# Band gap, density and volume per atom of crystals that contain niobium

This entry holds the band gap, density and volume per atom of 6 crystals that contain niobium, as calculated with vdW-DF2 in SIESTA. The mean atomic mass column comes from the formulas, not from the calculations.

| crystal | structure | band gap (eV) | density (g/cm³) | mean atomic mass (u) | volume per atom (Å³) |
|---|---|---|---|---|---|
| Li2TaNbO6 | R3 | 3.29 | 5.616 | 38.37 | 11.35 |
| LiNbO3 | R3c | 3.22 | 4.299 | 29.57 | 11.42 |
| NaNbO3 | R3c | 2.73 | 4.244 | 32.78 | 12.83 |
| TaNbO5 | Pmc2_1 | 2.55 | 4.771 | 50.55 | 17.59 |
| BaSrHfNbO6 | Pmmm | 0.00 | 6.615 | 59.23 | 14.87 |
| NbVO4 | Cmmm | 0.00 | 4.892 | 34.64 | 11.76 |

The largest volume per atom in the table belongs to TaNbO5 (17.59 Å³), the smallest to Li2TaNbO6 (11.35 Å³). Crystals with a larger band gap tend to have a smaller volume per atom, though not in every case. Compare TaNbO5 and NbVO4: band gap 2.55 eV and 0.00 eV, volume per atom 17.59 Å³ and 11.76 Å³. Here the crystal with the larger band gap has the larger volume per atom, against the trend.